Ionisation energy, electron affinity, band gap and surface energy for a set of films with (010) faces that contain sulfur

Listed below are 15 films with (010) faces that contain sulfur. For each, the ionisation energy, electron affinity, band gap and surface energy were obtained by calculation with r2SCAN in the unnamed plane-wave code.

| crystal | crystal structure | film | ionisation energy (eV) | electron affinity (eV) | band gap (eV) | surface energy (J/m²) |
|---|---|---|---|---|---|---|
| ZnCd2Hg3Te3S3(010) | Cm | 19.5 Å | 5.4 | 4.99 | 0.45 | 0.207 |
| Ag2GeTeS2(010) | Imm2 | 11.9 Å | 5.1 | 4.62 | 0.52 | 0.267 |
| ZnCd2Hg2S5(010) | Cm | 6.1 Å | 6.0 | 4.22 | 1.76 | 0.405 |
| Ga2In2Te5S(010) | Cm | 4.2 Å | 5.8 | 4.21 | 1.61 | 0.195 |
| Cd2HgSeS2(010) | Cm | 6.2 Å | 5.9 | 4.21 | 1.69 | 0.383 |
| Ga4CdBi4S(010) | R3m | 6.6 Å | 4.5 | 4.13 | 0.41 | 0.378 |
| Pb7Se2S5(010) | C2/m | 8.5 Å | 4.6 | 3.74 | 0.83 | 0.422 |
| Cd4PbS5(010) | C2/m | 3.9 Å | 5.8 | 3.57 | 2.21 | 0.403 |
| Mg6Se5S(010) | C2/m | 11.5 Å | 5.2 | 3.39 | 1.83 | 0.777 |
| Na2In3AgS6(010) | C2/m | 11.3 Å | 5.5 | 3.24 | 2.28 | 0.550 |
| SnPb4Te2S3(010) | I4mm | 6.2 Å | 3.9 | 3.04 | 0.81 | 0.094 |
| K4HfCS6(010) | Imm2 | 11.3 Å | 5.1 | 3.02 | 2.07 | 0.235 |
| SrSnS2(010) | P2_1/c | 17.5 Å | 4.1 | 2.17 | 1.89 | 0.291 |
| Ba2SrS3(010) | Immm | 9.3 Å | 4.5 | 1.81 | 2.67 | 0.384 |
| KCSN(010) | Pbcm | 6.6 Å | 6.4 | 1.51 | 4.87 | 0.194 |

Crystals with a larger band gap tend to have a smaller electron affinity. A counterexample is provided by ZnCd2Hg2S5(010) and SnPb4Te2S3(010). The band gap is 1.76 eV for ZnCd2Hg2S5(010) and 0.81 eV for SnPb4Te2S3(010), so that of ZnCd2Hg2S5(010) is larger. The electron affinity is 4.22 eV for ZnCd2Hg2S5(010) and 3.04 eV for SnPb4Te2S3(010), so that of ZnCd2Hg2S5(010) is larger.